The table lists the density and formation energy of 15 crystals that contain germanium, calculated with PET-MAD-S 1.6 in UPET 0.3.1.

```json
[
  {"crystal": "Li4InGe", "structure": "P-6m2", "density (g/cm³)": 3.495, "formation energy (eV/atom)": -0.2594},
  {"crystal": "SiGe", "structure": "Pm", "density (g/cm³)": 3.907, "formation energy (eV/atom)": 0.0128},
  {"crystal": "K2GeSnI6", "structure": "Pm", "density (g/cm³)": 3.944, "formation energy (eV/atom)": -1.0628},
  {"crystal": "Al2Ge", "structure": "CdI2 type", "density (g/cm³)": 4.191, "formation energy (eV/atom)": 0.2003},
  {"crystal": "GeS", "structure": "NiAs type", "density (g/cm³)": 4.326, "formation energy (eV/atom)": -0.1183},
  {"crystal": "Al2Ga5Ge", "structure": "P3m1", "density (g/cm³)": 4.517, "formation energy (eV/atom)": 0.1632},
  {"crystal": "GeC3", "structure": "P-4m2", "density (g/cm³)": 5.266, "formation energy (eV/atom)": 0.8425},
  {"crystal": "TiSiGe", "structure": "F222", "density (g/cm³)": 5.545, "formation energy (eV/atom)": -0.4394},
  {"crystal": "TiVSi2Ge2", "structure": "F222", "density (g/cm³)": 5.898, "formation energy (eV/atom)": -0.3535},
  {"crystal": "GeAs", "structure": "I4mm", "density (g/cm³)": 5.993, "formation energy (eV/atom)": 0.1005},
  {"crystal": "Si4GePb2C5", "structure": "Pm", "density (g/cm³)": 6.345, "formation energy (eV/atom)": 0.4951},
  {"crystal": "Zr4GeSb7", "structure": "Pm", "density (g/cm³)": 7.573, "formation energy (eV/atom)": -0.6288},
  {"crystal": "Ti2Ta2Si3Ge", "structure": "Pmmm", "density (g/cm³)": 8.295, "formation energy (eV/atom)": -0.3497},
  {"crystal": "NbWSi2Ge2", "structure": "C2/m", "density (g/cm³)": 8.967, "formation energy (eV/atom)": -0.2150},
  {"crystal": "Pt4SiGe3", "structure": "Pm", "density (g/cm³)": 13.210, "formation energy (eV/atom)": -0.5151}
]
```

The values of density and formation energy in the table appear unrelated. Although the density of SiGe (3.907 g/cm³) is close to that of K2GeSnI6 (3.944 g/cm³), their formation energy differs clearly: 0.0128 eV/atom against −1.0628 eV/atom.